Computed band gap, lattice parameter c and formation energy of some crystals with the wurtzite structure

The table collects calculated band gap, lattice parameter c and formation energy for 7 crystals with the wurtzite structure. The method was r2SCAN+rVV10, and the unnamed program.

```
crystal,band gap (eV),c (Å),formation energy (eV/atom)
CdS,1.61,6.7363,-0.8406
BN,5.69,4.2048,-1.3674
ZnS,2.78,6.2244,-1.0258
AlP,2.26,6.3438,-0.7269
SiGe,0.61,6.4406,0.0274
AlN,4.87,4.9721,-1.6804
SnC,1.19,5.8224,0.6734
```

On the whole, the formation energy is lower where the band gap is larger, though the tendency is not without exceptions. Compare BN with AlN. The band gap of BN is 5.69 eV, that of AlN 4.87 eV, and yet the formation energy of BN (−1.3674 eV/atom) is higher than that of AlN (−1.6804 eV/atom). Looking down the column for band gap, we find the largest value for BN (5.69 eV) and the smallest for SiGe (0.61 eV).